# Crystals of space group R3m that contain phosphorus and their mean nearest-neighbour distance and Debye temperature

Listed here are 8 crystals of space group R3m that contain phosphorus with their mean nearest-neighbour distance and Debye temperature, each obtained from a PET-OMat-S+D3(BJ) calculation in UPET.

```json
[
  {"crystal": "AlGa4P5", "mean nearest-neighbour distance (Å)": 2.36, "elastic Debye temperature (K)": 441.36},
  {"crystal": "Ga2AsP", "mean nearest-neighbour distance (Å)": 2.38, "elastic Debye temperature (K)": 362.95},
  {"crystal": "Al2AsP", "mean nearest-neighbour distance (Å)": 2.38, "elastic Debye temperature (K)": 442.91},
  {"crystal": "Ga4In3P7", "mean nearest-neighbour distance (Å)": 2.40, "elastic Debye temperature (K)": 342.77},
  {"crystal": "Al4GaAs4P", "mean nearest-neighbour distance (Å)": 2.42, "elastic Debye temperature (K)": 387.99},
  {"crystal": "AlInBiP", "mean nearest-neighbour distance (Å)": 2.50, "elastic Debye temperature (K)": 232.53},
  {"crystal": "In2AsP", "mean nearest-neighbour distance (Å)": 2.58, "elastic Debye temperature (K)": 257.65},
  {"crystal": "AlIn3Sb3P", "mean nearest-neighbour distance (Å)": 2.59, "elastic Debye temperature (K)": 224.89}
]
```

- Ranked by mean nearest-neighbour distance, AlIn3Sb3P stands at the top with 2.59 Å and AlGa4P5 at the bottom with 2.36 Å.
- With some exceptions, the crystals whose mean nearest-neighbour distance is larger show a lower Debye temperature.
- For Al2AsP and AlGa4P5, things go the other way: Al2AsP leads in mean nearest-neighbour distance with 2.38 Å against 2.36 Å, but its Debye temperature is higher, at 442.91 K compared with 441.36 K.